Computed values of the band gap and ionisation energy are given for 11 films that contain silicon. We used r2SCAN within GPAW. The crystal structures were relaxed beforehand with PBEsol.

```
crystal,crystal structure,film,band gap (eV),ionisation energy (eV)
SiGeSn2(11-20),R3m,"4.3 Å, H-capped",2.0,5.07
SiGe(11-20),wurtzite,"7.8 Å, H-capped",2.0,4.94
Si5Ge(010),Imm2,"17.4 Å, H-capped",1.0,4.67
Si4Cl(111),–,"13 Å, H-capped, Cl at the surface",1.1,5.89
Si5Sn(11-20),P3m1,"4.0 Å, H-capped",2.3,5.22
Si4H(111),–,"13 Å, H-capped, H at the surface",1.2,4.91
SiO2(0001),P3_221,10.9 Å,4.4,8.70
Si3GeH(010),–,"13 Å, H-capped, H at the surface",0.8,4.59
Si2GeC(100),Pmn2_1,6.7 Å,0.5,5.04
SnGeSiC(11-20),P3m1,7.4 Å,0.5,4.73
SiGe2C(11-20),P3m1,7.1 Å,0.3,4.59
```

We observe a positive trend between the ionisation energy and the band gap. Exceptions may occur. The trend does not hold for Si4Cl(111) and SiGe(11-20). Si4Cl(111) has an ionisation energy of 5.89 eV, which is higher than the 4.94 eV of SiGe(11-20). Its band gap of 1.1 eV is still smaller than the 2.0 eV of SiGe(11-20). We separate the 7 crystals that contain germanium from the rest. Their mean ionisation energy is 4.80 eV, against 6.18 eV for the others.